# Calculated volume per atom and basal-plane phonon-limited electron mobility at 300 K of crystals of two elements

VASP was used with r2SCAN+rVV10 to calculate the volume per atom and basal-plane phonon-limited electron mobility at 300 K of the 9 crystals of two elements tabulated below. The mobility also draws on other calculations: HSE06 bands from VASP, and GGA electron–phonon couplings from Quantum ESPRESSO.

<table>
<tr><th>crystal</th><th>structure</th><th>volume per atom (Å³)</th><th>basal-plane phonon-limited electron mobility at 300 K (cm²/(V s))</th></tr>
<tr><td>BN</td><td>R3m</td><td>8.75</td><td>304.06</td></tr>
<tr><td>BS</td><td>R-3m</td><td>13.67</td><td>187.02</td></tr>
<tr><td>GeSe</td><td>P3m1</td><td>26.34</td><td>156.33</td></tr>
<tr><td>SiS2</td><td>CdI2 type</td><td>18.26</td><td>137.87</td></tr>
<tr><td>WTe2</td><td>P6_3/mmc</td><td>25.74</td><td>137.82</td></tr>
<tr><td>GeS</td><td>P3m1</td><td>23.57</td><td>112.06</td></tr>
<tr><td>BN</td><td>P6_3/mmc</td><td>8.85</td><td>74.40</td></tr>
<tr><td>SnS2</td><td>CdI2 type</td><td>23.03</td><td>63.32</td></tr>
<tr><td>BN</td><td>P-6m2</td><td>8.78</td><td>49.65</td></tr>
</table>

The values of basal-plane phonon-limited electron mobility at 300 K span from 49.65 cm²/(V s) (BN (P-6m2)) up to 304.06 cm²/(V s) (BN (R3m)). There is no discernible trend connecting volume per atom with basal-plane phonon-limited electron mobility at 300 K in this set. BN (R3m) and BN (P6_3/mmc) have nearly the same volume per atom (8.75 Å³ and 8.85 Å³) but clearly different values of basal-plane phonon-limited electron mobility at 300 K (304.06 cm²/(V s) and 74.40 cm²/(V s)).